**Work function and density of states near the Fermi level across films that contain niobium**

Below are the work function and density of states near the Fermi level of 14 films that contain niobium, each calculated with PBE using CP2K. Before these calculations, all structures were relaxed with PBEsol.

| crystal | crystal structure | film | work function (eV) | DOS within 0.2 eV of the Fermi level (states/eV per atom) |
|---|---|---|---|---|
| Ta3Nb2V(010) | – | 14 Å, V at the surface | 4.576 | 1.49 |
| Ti2NbN3(001) | I4/mmm | 19.2 Å | 3.207 | 0.43 |
| ScNbSi4(110) | F222 | 4.2 Å | 3.698 | 0.62 |
| ZrNb(001) | P2_1/m | 11.3 Å | 3.438 | 1.33 |
| TaNbC2(010) | C2/m | 6.3 Å | 4.089 | 0.42 |
| TaNbN2(11-20) | P-6m2 | 5.9 Å | 3.942 | 0.62 |
| TiNbCN(11-20) | R3m | 6.1 Å | 3.764 | 0.43 |
| NbVN2(110) | Cmc2_1 | 3.9 Å | 2.794 | 0.87 |
| Ta2NbN3(010) | Amm2 | 8.8 Å | 4.354 | 0.50 |
| Nb2GeS(010) | Imm2 | 6.9 Å | 4.515 | 0.47 |
| TiTa2Nb2N5(100) | C2/m | 13.9 Å | 3.319 | 0.39 |
| NbVS4(100) | Cmmm | 4.1 Å | 5.351 | 0.88 |
| Nb5Cd9Pb6(111) | – | 12 Å, Pb at the surface | 3.991 | 0.61 |
| TiNbGe2(010) | Cmmm | 7.0 Å | 4.080 | 0.76 |

The density of states near the Fermi level is highest for Ta3Nb2V(010) and lowest for TiTa2Nb2N5(100), at 1.49 states/eV per atom and 0.39 states/eV per atom respectively. I find no clear link between the density of states near the Fermi level and the work function for these crystals. I note that NbVN2(110) and NbVS4(100) are close in density of states near the Fermi level, 0.87 states/eV per atom versus 0.88 states/eV per atom, yet far apart in work function, 2.794 eV versus 5.351 eV.